## Calculated c-axis Drude plasma energy and c-axis product of resistivity and mean free path of crystals that contain carbon

Below are calculated values for 14 crystals that contain carbon. The table gives the c-axis Drude plasma energy and c-axis product of resistivity and mean free path, computed with r2SCAN in VASP. The mean atomic mass comes from the formula, not from the calculations.

<table>
<tr><th>crystal</th><th>structure</th><th>mean atomic mass (u)</th><th>c-axis Drude plasma energy (eV)</th><th>c-axis product of resistivity and mean free path (×10⁻¹⁶ Ω m²)</th></tr>
<tr><td>TaVC2</td><td>P-6m2</td><td>64.0</td><td>6.8</td><td>5.855</td></tr>
<tr><td>TiTaC</td><td>R3m</td><td>80.3</td><td>5.2</td><td>7.698</td></tr>
<tr><td>TiTaC</td><td>P3m1</td><td>80.3</td><td>4.6</td><td>7.777</td></tr>
<tr><td>TaMoC2</td><td>R3m</td><td>75.2</td><td>5.0</td><td>8.624</td></tr>
<tr><td>VMoC2</td><td>R3m</td><td>42.7</td><td>4.7</td><td>9.175</td></tr>
<tr><td>VWC2</td><td>P-4m2</td><td>64.7</td><td>4.9</td><td>9.462</td></tr>
<tr><td>Sc2BC2</td><td>I4/mmm</td><td>24.9</td><td>5.2</td><td>10.650</td></tr>
<tr><td>WSiC</td><td>I4mm</td><td>74.6</td><td>4.9</td><td>11.257</td></tr>
<tr><td>WGeC2</td><td>P-4m2</td><td>70.1</td><td>5.2</td><td>11.294</td></tr>
<tr><td>Hf2CN</td><td>R3m</td><td>95.7</td><td>4.5</td><td>15.281</td></tr>
<tr><td>Zr2NbCN2</td><td>I4mm</td><td>52.6</td><td>3.6</td><td>23.696</td></tr>
<tr><td>VWCN</td><td>R3m</td><td>65.2</td><td>2.6</td><td>30.852</td></tr>
<tr><td>Ti2MoCN2</td><td>I4mm</td><td>38.6</td><td>2.3</td><td>36.179</td></tr>
<tr><td>WSi2C3</td><td>P3m1</td><td>46.0</td><td>1.8</td><td>51.793</td></tr>
</table>

The largest c-axis product of resistivity and mean free path belongs to WSi2C3, at 51.793 ×10⁻¹⁶ Ω m². The smallest belongs to TaVC2, at 5.855 ×10⁻¹⁶ Ω m². Crystals with a higher c-axis Drude plasma energy mostly have a smaller c-axis product of resistivity and mean free path. WGeC2 and TiTaC (P3m1) break the tendency. With 5.2 eV, WGeC2 has a higher c-axis Drude plasma energy than TiTaC (P3m1), which has 4.6 eV. Yet the c-axis product of resistivity and mean free path of WGeC2, 11.294 ×10⁻¹⁶ Ω m², is larger than that of TiTaC (P3m1), 7.777 ×10⁻¹⁶ Ω m².